For 19 point defects in crystals that contain silicon, PBE+D3(BJ) calculations in VASP yield the distance to the site's neighbours and change in volume per atom shown in the table.

| crystal | crystal structure | defect | mean distance to neighbours (Å) | change in volume (%) |
|---|---|---|---|---|
| ZnAu2SiO4 | P-3m1 | 6.25% N | 1.8530 | -4.9 |
| ZnAl2SiO6 | P-3m1 | Ga-doped, cell of 40 atoms | 2.0373 | -2.9 |
| SiPCl | Cc | Se-doped, cell of 30 atoms | 2.2770 | -2.8 |
| ZrSiTe | P4/nmm | P-doped, cell of 48 atoms | 2.6460 | -2.3 |
| SiO2 | I4/mcm | B-doped, cell of 24 atoms | 1.5071 | -1.1 |
| SiC | Cmmm | N-doped, cell of 28 atoms | 1.3732 | -1.0 |
| Si8GeC7 | Pm | 12.5% P | 1.8611 | -0.5 |
| SiSe2 | Ibam | Br-doped, cell of 36 atoms | 2.4897 | -0.5 |
| SiS2 | Ibam | P-doped, cell of 36 atoms | 2.2357 | -0.4 |
| HfSiTe | P4/nmm | 25% Zr | 2.8392 | -0.2 |
| SiPbAs2 | R3m | In-doped, −1.5% biaxial strain in the (0001) plane, cell of 28 atoms | 2.6855 | -0.1 |
| SiSnS4 | P-4m2 | As-doped, cell of 24 atoms | 2.3919 | 0.8 |
| SiSeS | P3m1 | Ga-doped, cell of 27 atoms | 2.4945 | 1.0 |
| SiSn | Imm2 | Mg-doped, cell of 30 atoms | 2.7103 | 1.2 |
| CrSiTe3 | R-3 | Bi-doped, cell of 30 atoms | 2.9267 | 1.7 |
| MgAl2SiO6 | P-3m1 | Au-doped, cell of 40 atoms | 2.2161 | 1.9 |
| Si3N4 | P6_3/m | 12.5% C | 1.8308 | 2.6 |
| Hg2SiO4 | Fddd | Sb-doped, cell of 28 atoms | 1.9320 | 2.9 |
| ZnSiN2 | R3m | Bi-doped, cell of 28 atoms | 2.2575 | 5.0 |

Bi-doped CrSiTe3 tops the table in distance to the site's neighbours with 2.9267 Å. N-doped SiC sits at the bottom with 1.3732 Å. Across the table, the change in volume per atom and the distance to the site's neighbours vary without a clear connection.